Using r2SCAN as implemented in the unnamed code, we computed the minimum optical phonon frequency, minimum direct gap and mean nearest-neighbour distance of 11 crystals of space group I-42d. The table below summarizes these values.

```json
[
  {"crystal": "AlCuS2", "min. optical phonon at Γ (cm⁻¹)": 82.3, "minimum direct gap (eV)": 2.283, "mean nearest-neighbour distance (Å)": 2.27},
  {"crystal": "AlAuS2", "min. optical phonon at Γ (cm⁻¹)": -50.5, "minimum direct gap (eV)": 1.274, "mean nearest-neighbour distance (Å)": 2.33},
  {"crystal": "AlAgS2", "min. optical phonon at Γ (cm⁻¹)": 37.0, "minimum direct gap (eV)": 2.521, "mean nearest-neighbour distance (Å)": 2.34},
  {"crystal": "InAgSe2", "min. optical phonon at Γ (cm⁻¹)": 24.3, "minimum direct gap (eV)": 0.394, "mean nearest-neighbour distance (Å)": 2.62},
  {"crystal": "ScAgSe2", "min. optical phonon at Γ (cm⁻¹)": 23.0, "minimum direct gap (eV)": 2.250, "mean nearest-neighbour distance (Å)": 2.59},
  {"crystal": "ZnGeSb2", "min. optical phonon at Γ (cm⁻¹)": 54.8, "minimum direct gap (eV)": 0.152, "mean nearest-neighbour distance (Å)": 2.64},
  {"crystal": "Zn2SeS", "min. optical phonon at Γ (cm⁻¹)": 79.7, "minimum direct gap (eV)": 2.241, "mean nearest-neighbour distance (Å)": 2.37},
  {"crystal": "CaSiAs2", "min. optical phonon at Γ (cm⁻¹)": 50.8, "minimum direct gap (eV)": 1.792, "mean nearest-neighbour distance (Å)": 2.49},
  {"crystal": "AlCuTe2", "min. optical phonon at Γ (cm⁻¹)": 61.2, "minimum direct gap (eV)": 1.652, "mean nearest-neighbour distance (Å)": 2.60},
  {"crystal": "BeSnAs2", "min. optical phonon at Γ (cm⁻¹)": 83.8, "minimum direct gap (eV)": 1.206, "mean nearest-neighbour distance (Å)": 2.36},
  {"crystal": "AlAuTe2", "min. optical phonon at Γ (cm⁻¹)": 19.2, "minimum direct gap (eV)": 0.729, "mean nearest-neighbour distance (Å)": 2.67}
]
```

As a rule, though not without exceptions, a larger mean nearest-neighbour distance goes along with a smaller minimum direct gap in this set. Compare ScAgSe2 with AlAuS2. The mean nearest-neighbour distance is larger for ScAgSe2 (2.59 Å against 2.33 Å), but the minimum direct gap of ScAgSe2 is larger (2.250 eV against 1.274 eV). The series AlCuS2 2.27 Å, AlAgS2 2.34 Å, AlAuS2 2.33 Å, in which a single element moves down its group, shows no monotonic change in the mean nearest-neighbour distance. Of all the entries, AlAuTe2 reaches the largest mean nearest-neighbour distance, 2.67 Å, whereas AlCuS2 shows the smallest, 2.27 Å. Imaginary phonon frequencies appear in the table as negative values. Where they occur, the structure cannot be regarded as stable in this form.